This file holds density of states near the Fermi level, mean nearest-neighbour distance and minimum optical phonon frequency for 13 crystals of space group R3m. The values come from PBEsol calculations run in the unnamed plane-wave code. The mean atomic mass is not a calculated result. It follows from the formula.

```
crystal    DOS within 0.2 eV of the Fermi level (states/eV per atom)  mean nearest-neighbour distance (Å)  mean atomic mass (u)  min. optical phonon at Γ (cm⁻¹)
VMoC2                                                            0.7                                1.955                 42.73                           120.34
CuAgSn                                                           0.3                                2.665                 96.71                            65.22
NbAlC                                                            0.2                                2.090                 43.97                           266.27
ZrHfWMo3                                                         0.5                                2.809                123.57                           131.33
TaNbVC2                                                          0.4                                2.128                 69.76                           120.99
Si3Ge4Sn                                                         0.1                                2.421                 61.69                            44.53
AlB3As2P2                                                        0.2                                2.065                 33.90                            65.29
ZnAl3C3                                                          0.5                                1.990                 26.05                           112.88
RuWN                                                             0.5                                2.136                 99.64                           146.07
HfAlCN                                                           0.1                                2.170                 57.87                           154.36
GaMo2C                                                           0.5                                2.257                 68.41                           117.77
CuGeAsSe                                                         0.2                                2.362                 72.52                            52.42
HfTiC                                                            0.6                                2.156                 79.46                           212.74
```

The largest mean nearest-neighbour distance belongs to ZrHfWMo3 (2.809 Å). The smallest mean nearest-neighbour distance belongs to VMoC2 (1.955 Å). Crystals with a larger mean nearest-neighbour distance mostly have a higher mean atomic mass as well. There are exceptions. Compare Si3Ge4Sn and RuWN. Si3Ge4Sn has the larger mean nearest-neighbour distance, 2.421 Å against 2.136 Å. But its mean atomic mass is lower, 61.69 u against 99.64 u. The mean nearest-neighbour distance is almost equal for RuWN and HfAlCN, at 2.136 Å and 2.170 Å. The mean atomic mass is not: 99.64 u for RuWN, 57.87 u for HfAlCN.